Calculations with PBE+D3(BJ) in CP2K 2026.2 yield the electron affinity, ionisation energy and minimum direct gap of 9 films with (100) faces, which the table collects. The crystal structures had been relaxed beforehand with r2SCAN.

```
crystal          crystal structure    film  electron affinity (eV)  ionisation energy (eV)  minimum direct gap (eV)
Ca4P2O(100)                 I4/mmm  11.3 Å                    2.63                     2.9                      0.2
BaCdPF(100)                 P4/nmm  13.1 Å                    2.43                     3.6                      1.1
AlGa2Sb2As(100)               Imm2   4.3 Å                    4.08                     4.9                      0.9
AlGa4As5(100)                 Imm2   6.0 Å                    4.62                     5.0                      0.6
Mg2Ge3O8(100)                 C2/m  14.6 Å                    2.31                     5.4                      3.4
GaAlN2(100)                  P-4m2   7.9 Å                    3.64                     5.5                      2.2
AlGa2N3(100)                  Imm2   9.5 Å                    3.73                     5.7                      2.1
Al4GaP5(100)                  Imm2   7.8 Å                    4.22                     5.7                      1.5
SrBiClO2(100)                 Cmcm   5.7 Å                    3.83                     6.0                      2.2
```

With 3.4 eV, Mg2Ge3O8(100) has the largest minimum direct gap of all, while the minimum direct gap of Ca4P2O(100), 0.2 eV, is the smallest in the table. In most cases, where the minimum direct gap is larger, the ionisation energy is higher too. The tendency does not hold for Mg2Ge3O8(100) and AlGa2N3(100). Although Mg2Ge3O8(100) has a larger minimum direct gap (3.4 eV, compared with 2.1 eV), its ionisation energy is lower: 5.4 eV against 5.7 eV. The tendency also fails for BaCdPF(100) and AlGa4As5(100). Of the two, BaCdPF(100) has the larger minimum direct gap, at 1.1 eV against 0.6 eV, while its ionisation energy (3.6 eV) is lower than that of AlGa4As5(100) (5.0 eV).